### Crystals that contain lead: minimum direct gap, effective electron mass and effective hole mass

10 crystals that contain lead were calculated with r2SCAN in GPAW. The table gives their minimum direct gap, effective electron mass and effective hole mass.

| crystal | minimum direct gap (eV) | electron mass (mₑ) | hole mass (mₑ) |
|---|---|---|---|
| SnPb2Te2Se (Cm) | 0.62 | 0.173 | 0.1 |
| MgPb2TeSe2 (Immm) | 1.63 | 0.253 | 0.2 |
| ZrHfPb2O6 (I4mm) | 3.03 | 0.327 | 0.6 |
| PbSbAsO6 (P312) | 3.09 | 0.379 | 0.6 |
| MgPbTeSe (P3m1) | 2.08 | 0.384 | 0.5 |
| Si7PbC8 (P3m1) | 0.97 | 0.412 | 0.6 |
| PbZrO3 (I4/m) | 2.74 | 0.425 | 1.1 |
| HfAl2PbO6 (R32) | 3.58 | 0.919 | 1.3 |
| PbTiO3 (I4/m) | 2.60 | 1.101 | 1.1 |
| Sc2TiPbO6 (R32) | 2.13 | 1.840 | 4.8 |

Sc2TiPbO6 has the largest effective hole mass in the table, 4.8 mₑ, and SnPb2Te2Se the smallest, 0.1 mₑ. A larger effective electron mass tends to go with a larger effective hole mass in this set. MgPbTeSe and ZrHfPb2O6 go against this: MgPbTeSe has the larger effective electron mass (0.384 mₑ against 0.327 mₑ), yet its effective hole mass is smaller, 0.5 mₑ against 0.6 mₑ. For the remaining entries the mean effective hole mass is 0.3 mₑ, against 1.6 mₑ for the 6 that contain oxygen.